Results for crystals that contain aluminium: volume per atom, density and formation energy

I computed the volume per atom, density and formation energy for 8 crystals that contain aluminium with SevenNet-l3i5, using SevenNet, and collect the results in the following table.

| crystal | structure | volume per atom (Å³) | density (g/cm³) | formation energy (eV/atom) |
|---|---|---|---|---|
| TiAl2Bi3O9 | P4/mmm | 11.356 | 8.51 | -2.03 |
| AlRuBi2O6 | C2/m | 12.177 | 8.76 | -1.38 |
| AlAuSb4O12 | P2/m | 12.520 | 6.65 | -1.28 |
| AlGa3In2N6 | Cm | 12.914 | 5.89 | -0.42 |
| Al2Cu | P4/mmm | 16.273 | 4.00 | -0.05 |
| ScAl2 | cubic Laves | 18.176 | 3.01 | -0.51 |
| AlGa5P5N | Cm | 18.878 | 3.99 | -0.38 |
| AlGa3Sb3P | P3m1 | 27.331 | 4.80 | -0.16 |

The volume per atom and the density tend to move in opposite directions: where the volume per atom is larger, the density is mostly lower. One counterexample is AlGa3Sb3P compared with ScAl2. Its volume per atom is larger (27.331 Å³ versus 18.176 Å³), while its density is higher (4.80 g/cm³ versus 3.01 g/cm³). AlGa3Sb3P is denser than ScAl2 although it has the larger volume per atom, because its atoms are heavier on average: 79.1 u against 33.0 u. I average the density separately: 7.97 g/cm³ for the 3 crystals that contain oxygen, and 4.34 g/cm³ for the rest. Whether all of these crystals can be made is not something these calculations show, and some exist only on paper.